Calculated distance to the site's neighbours, change in volume per atom and maximum gap near the Fermi level for point defects in crystals that contain oxygen

Here are calculated values for 11 point defects in crystals that contain oxygen, covering distance to the site's neighbours, change in volume per atom and maximum gap near the Fermi level, obtained with HSE06 using the unnamed plane-wave code.

```
crystal  crystal structure                      defect  mean distance to neighbours (Å)  change in volume (%)  max. gap near the Fermi level (eV)
SiO2                  C2/c  Ge-doped, cell of 24 atoms                            1.726                 2.223                                 7.1
BaWO4               I4_1/a  Ca-doped, cell of 24 atoms                            2.626                -5.441                                 6.2
RbReO4              I4_1/a  Tc-doped, cell of 48 atoms                            1.700                -0.089                                 5.4
ZrO2                P2_1/c  Ce-doped, cell of 24 atoms                            2.260                 2.769                                 4.0
SrTiO3    cubic perovskite  Ce-doped, cell of 40 atoms                            2.119                 5.320                                 3.4
SrCaO4                  C2  Yb-doped, cell of 54 atoms                            2.456                 0.345                                 2.3
CdSbO3                  R3  Al-doped, cell of 40 atoms                            2.068                -1.980                                 2.1
HfO2                P2_1/c  Rh-doped, cell of 24 atoms                            2.142                -0.849                                 2.0
TiO2              P4_2/mnm  Cr-doped, cell of 24 atoms                            1.913                -1.215                                 2.0
Cu2O                 Pn-3m  Rh-doped, cell of 24 atoms                            2.050                 0.356                                 1.3
Ca3GeO               Pm-3m   S-doped, cell of 40 atoms                            2.555                 4.374                                 0.5
```

In this table the change in volume per atom and the maximum gap near the Fermi level show no clear relation to each other. Ce-doped SrTiO3 has the largest change in volume per atom in the table at 5.320 %, while Ca-doped BaWO4 has the smallest at -5.441 %.